## Results for crystals of space group Immm that contain boron: volume per atom and density

We calculate volume per atom and density for 13 crystals of space group Immm that contain boron with PET-MAD-S 1.6, using UPET, and list them below. The mean atomic mass is not a calculated result. It follows from the formula.

```json
[
  {"crystal": "Sc2InB2N5", "volume per atom (Å³)": 10.1, "density (g/cm³)": 4.89, "mean atomic mass (u)": 29.6},
  {"crystal": "MoB4", "volume per atom (Å³)": 8.4, "density (g/cm³)": 5.51, "mean atomic mass (u)": 27.8},
  {"crystal": "V3B4", "volume per atom (Å³)": 8.4, "density (g/cm³)": 5.52, "mean atomic mass (u)": 28.0},
  {"crystal": "MgTiB4", "volume per atom (Å³)": 9.0, "density (g/cm³)": 3.57, "mean atomic mass (u)": 19.2},
  {"crystal": "MgHfB4", "volume per atom (Å³)": 9.7, "density (g/cm³)": 6.99, "mean atomic mass (u)": 41.0},
  {"crystal": "ZrHfB4", "volume per atom (Å³)": 10.0, "density (g/cm³)": 8.64, "mean atomic mass (u)": 52.2},
  {"crystal": "Co2MoB4", "volume per atom (Å³)": 8.0, "density (g/cm³)": 7.58, "mean atomic mass (u)": 36.7},
  {"crystal": "NbVB4", "volume per atom (Å³)": 8.6, "density (g/cm³)": 6.04, "mean atomic mass (u)": 31.2},
  {"crystal": "Al2BN3", "volume per atom (Å³)": 7.4, "density (g/cm³)": 4.00, "mean atomic mass (u)": 17.8},
  {"crystal": "Ta3B4", "volume per atom (Å³)": 10.3, "density (g/cm³)": 13.50, "mean atomic mass (u)": 83.7},
  {"crystal": "CoW2B2", "volume per atom (Å³)": 10.2, "density (g/cm³)": 14.61, "mean atomic mass (u)": 89.6},
  {"crystal": "Cr3B4", "volume per atom (Å³)": 7.8, "density (g/cm³)": 6.07, "mean atomic mass (u)": 28.5},
  {"crystal": "WB4", "volume per atom (Å³)": 8.5, "density (g/cm³)": 8.92, "mean atomic mass (u)": 45.4}
]
```

Crystals with a higher mean atomic mass tend to have a larger volume per atom as well. Compare Co2MoB4 with MgTiB4: the mean atomic mass of Co2MoB4 is higher at 36.7 u (against 19.2 u), but its volume per atom of 8.0 Å³ is smaller than the 9.0 Å³ of MgTiB4. Of all entries, Ta3B4 has the largest volume per atom, 10.3 Å³, and Al2BN3 the smallest, 7.4 Å³.